# Results for crystals that contain strontium: minimum optical phonon frequency and electronic permittivity

Calculations with PBE in VASP yield the minimum optical phonon frequency and electronic permittivity of 11 crystals that contain strontium, which the table collects.

```
crystal             min. optical phonon at Γ (cm⁻¹)  electronic relative permittivity
SrMgS2 (R-3m)                                 128.7                               5.2
SrCdF4 (P4/mmm)                               103.5                               2.5
Sr3CaF8 (Pm-3m)                                81.7                               2.2
SrMg2Sb2 (P-3m1)                               71.6                              10.2
Sr2H3I (P-3m1)                                 67.1                               4.5
Ba2SrO3 (P-3m1)                                56.0                               4.1
SrLi3AlTe4 (P-43m)                             46.1                               5.6
SrSn2PbO6 (P4mm)                              -78.4                               5.2
SrZrO3 (I4/mcm)                               -88.1                               4.6
SrSnO3 (I4/mcm)                               -90.4                               4.5
Sr2ZrPbO6 (P4/mmm)                           -172.1                               5.0
```

With 128.7 cm⁻¹, SrMgS2 has the highest minimum optical phonon frequency of all, while the minimum optical phonon frequency of Sr2ZrPbO6, -172.1 cm⁻¹, is the lowest in the table. Knowing the electronic permittivity of a crystal here says little about its minimum optical phonon frequency. In the table, an imaginary phonon frequency is given as a negative number. A mode of this kind means that the structure, as given, is unstable. Whether every one of these crystals can actually be made is not settled by such calculations. Some are known only on paper.